The values in the table are not measured but calculated: effective electron mass, formation energy and band gap for 6 crystals of four elements, obtained with PBEsol in VASP.

```
crystal,electron mass (mₑ),formation energy (eV/atom),band gap (eV)
ZrHfC2O8 (I-4m2),1.64,-2.430,4.275
Rb4Al3GaO8 (P-4m2),0.38,-2.381,3.169
MgZn2Se2S (Cmc2_1),0.15,-0.897,1.960
ZnBe2Cd3O6 (P1),0.18,-1.590,0.678
Na4Sb4Se7S (R3m),0.17,-0.636,0.616
Sr2Ca2GeSn (Pmn2_1),0.20,-0.668,0.318
```

If we order the crystals by formation energy, the band gap mostly falls along the list. Not every pair follows this. Although MgZn2Se2S has a higher formation energy than ZnBe2Cd3O6 (-0.897 eV/atom against -1.590 eV/atom), its band gap is larger (1.960 eV against 0.678 eV). The largest band gap in the table is that of ZrHfC2O8, at 4.275 eV. At the other end stands Sr2Ca2GeSn, with 0.318 eV. The 3 crystals that contain oxygen have a mean band gap of 2.707 eV. The others have a mean of 0.965 eV.